Calculated band gap and maximum zone-centre phonon frequency without LO shift of crystals of space group P-4m2 that contain sulfur

For 8 crystals of space group P-4m2 that contain sulfur, band gap and maximum zone-centre phonon frequency without LO shift were calculated with LDA using GPAW. The results are given below.

```
crystal,band gap (eV),"max. phonon at Γ, no LO shift (cm⁻¹)"
ZnBeS2,2.83,579.29
BeHgS2,1.12,543.28
MgHgS2,1.10,358.99
Mg2SeS,2.74,332.57
Zn2SeS,1.60,297.62
Cd2SeS,0.62,263.56
HgSnS2,0.00,246.12
Hg2SeS,0.00,237.55
```

The band gap decreases steadily through the series Zn2SeS 1.60 eV, Cd2SeS 0.62 eV, Hg2SeS 0.00 eV, in which one element is replaced by the next heavier member of its group. A higher maximum zone-centre phonon frequency without LO shift mostly goes with a larger band gap in this table. Compared with Mg2SeS, BeHgS2 has a higher maximum zone-centre phonon frequency without LO shift (543.28 cm⁻¹ against 332.57 cm⁻¹) but a smaller band gap (1.12 eV against 2.74 eV), contrary to the tendency. The comparison of MgHgS2 with Zn2SeS runs against the tendency too: maximum zone-centre phonon frequency without LO shift is 358.99 cm⁻¹ for MgHgS2 and 297.62 cm⁻¹ for Zn2SeS, so MgHgS2 has the higher maximum zone-centre phonon frequency without LO shift, but band gap is 1.10 eV for MgHgS2 and 1.60 eV for Zn2SeS, which makes it smaller for MgHgS2. Mean band gap: 0.56 eV for the 4 crystals that contain mercury, 1.95 eV for the remaining ones.